### Distance to the site's neighbours and substitution energy across point defects in crystals that contain gallium

I ran PET-OMat-S+D3(BJ) calculations in UPET 0.3.1 on 8 point defects in crystals that contain gallium, and the table below collects their distance to the site's neighbours and substitution energy.

```
crystal	crystal structure	defect	mean distance to neighbours (Å)	substitution energy (eV)
GaAgTe2	I-42d	Sn-doped, cell of 32 atoms	2.8487	0.83
AlGa4As5	I-4	Sn-doped, cell of 40 atoms	2.6180	1.04
Ga2TeSe	P-6m2	Cl-doped, cell of 32 atoms	2.5766	-0.72
Ga3InSe2S2	P3m1	Sn-doped, cell of 32 atoms	2.5638	0.66
GaIn3Se4	P3m1	Zn-doped, cell of 32 atoms	2.5433	0.34
GaInS2	R3m	Zn-doped, cell of 28 atoms	2.4518	0.37
AlGa2As3	Imm2	Ge-doped, −1% biaxial strain in the (001) plane, cell of 30 atoms	2.4077	1.08
GaAs	zinc blende	Si-doped, cell of 32 atoms	2.4002	0.87
```

Across this table, knowing the distance to the site's neighbours says little about the substitution energy. The crystals that contain selenium, 3 in number, average 0.09 eV in substitution energy, while the rest average 0.84 eV.

All defects are neutral. Their energies refer to atoms exchanged with the pure elements.